## Calculated effective hole masses of crystals that contain cadmium

We calculated the effective hole masses of 8 crystals that contain cadmium. The method was r2SCAN+D4, and the program was VASP 6.6.1. Unlike the other columns, the mean atomic mass follows directly from the formula.

```
crystal,structure,mean atomic mass (u),hole mass (mₑ)
Cd3Bi2S2Cl8,C2/m,73.5,1.8
Be4CdSe2S3,R3m,40.3,0.7
Mg4CdSe2S3,R3m,46.4,0.7
Zn4CdSe2S3,R3m,62.8,0.4
MgCd2Te2Se,Cm,97.2,0.3
CdTe,zinc blende,120.0,0.2
CdAs2,I4_122,87.4,0.2
CdHgS2,P-4m2,94.3,0.2
```

The effective hole mass averages 0.8 mₑ over the 5 crystals that contain sulfur. Over the other crystals it averages 0.2 mₑ. The effective hole mass and the mean atomic mass tend to move in opposite ways. A larger effective hole mass usually comes with a lower mean atomic mass. Among the departures from this tendency is MgCd2Te2Se. Its effective hole mass of 0.3 mₑ exceeds the 0.2 mₑ of CdAs2, whereas its mean atomic mass (97.2 u) is higher than the 87.4 u found for CdAs2.